**Crystals of space group P2_13 that contain silicon and their calculated Young's modulus, Debye temperature and lattice parameter a**

The table below gives the Young's modulus, Debye temperature and lattice parameter a of 6 crystals of space group P2_13 that contain silicon, as calculated with r2SCAN in VASP.

```
crystal,Young's modulus (GPa),elastic Debye temperature (K),a (Å)
IrSi,254.57,370.60,4.74
RuSi,288.53,521.28,4.71
RhSi,252.67,477.70,4.69
NiSi,127.64,401.03,4.47
FeSi,409.32,758.10,4.41
CoSi,338.70,666.01,4.38
```

The Young's modulus generally increases with the Debye temperature. Where the Debye temperature is higher, the Young's modulus is for the most part higher too. An exception is found in RhSi and IrSi. The Debye temperature of RhSi is higher (477.70 K against 370.60 K), but its Young's modulus, at 252.67 GPa, is lower than that of IrSi, at 254.57 GPa. The highest Debye temperature in the table belongs to FeSi (758.10 K). The lowest is that of IrSi (370.60 K). The Debye temperature decreases at every step of the series CoSi 666.01 K, RhSi 477.70 K, IrSi 370.60 K, in which a single element is replaced by the next one down its group.